# Calculated Poisson's ratio and transverse speed of sound of crystals that contain oxygen

Here are the calculated Poisson's ratio and transverse speed of sound of 7 crystals that contain oxygen. Method: RPBE, run in VASP 6.6.1.

| crystal | structure | Poisson's ratio | transverse speed of sound (km/s) |
|---|---|---|---|
| NaLaO2 | I4_1/amd | 0.311 | 2.7 |
| Sc2TeO2 | I4/mmm | 0.304 | 2.8 |
| SnO2 | rutile | 0.279 | 3.5 |
| Na2LaLuO4 | I-4m2 | 0.275 | 2.8 |
| TiSnO4 | Cmmm | 0.273 | 4.2 |
| TiO2 | rutile | 0.264 | 5.1 |
| Ba2TaAlO6 | Fm-3m | 0.260 | 3.4 |

The Poisson's ratio is highest for NaLaO2, with 0.311, and lowest for Ba2TaAlO6, with 0.260. A higher Poisson's ratio tends to go with a lower transverse speed of sound.

Compare TiSnO4 and Ba2TaAlO6. TiSnO4 has a higher Poisson's ratio (0.273, against 0.260 for Ba2TaAlO6), but a higher transverse speed of sound (4.2 km/s, against 3.4 km/s). The Poisson's ratio of Na2LaLuO4 is 0.275, close to the 0.273 of TiSnO4. Yet the transverse speed of sound is 2.8 km/s for Na2LaLuO4 and 4.2 km/s for TiSnO4.